**Calculated minimum direct gaps of crystals that contain selenium**

Calculated minimum direct gaps for 11 crystals that contain selenium. Method: LDA. Code: GPAW 26.7.0 with local orbitals. Structures were relaxed beforehand with a different method, rev-vdW-DF2. Mean atomic mass is not a calculated result. It follows from the formula.

| crystal | structure | minimum direct gap (eV) | mean atomic mass (u) |
|---|---|---|---|
| ZrPtSe2S2 | Pm | 0.536 | 85 |
| PtSn2SeS5 | P3m1 | 1.151 | 75 |
| Ge2Sn2TeSeS2 | Pm | 0.538 | 82 |
| Zn3SeC | R32 | 0.964 | 57 |
| SnPbTeSe | R3m | 0.153 | 133 |
| Pb4TeSe3 | P4mm | 0.269 | 149 |
| MnPSe3 | R-3 | 0.845 | 65 |
| PbSe | Cmcm | 0.662 | 143 |
| HgPbSeS | P3m1 | 0.390 | 130 |
| Ge8Se7S | Pm | 0.858 | 73 |
| GeSe2 | Fdd2 | 1.264 | 77 |

Trend: higher mean atomic mass, smaller minimum direct gap. It holds for most rows, not all. GeSe2 and MnPSe3 go against this. Mean atomic mass: 77 u for GeSe2, 65 u for MnPSe3. Minimum direct gap: 1.264 eV for GeSe2, 0.845 eV for MnPSe3. So GeSe2 has the higher mean atomic mass but the larger minimum direct gap. Minimum direct gap runs from 0.153 eV for SnPbTeSe up to 1.264 eV for GeSe2. The 3 crystals that contain tellurium average 0.320 eV in minimum direct gap. The others average 0.834 eV.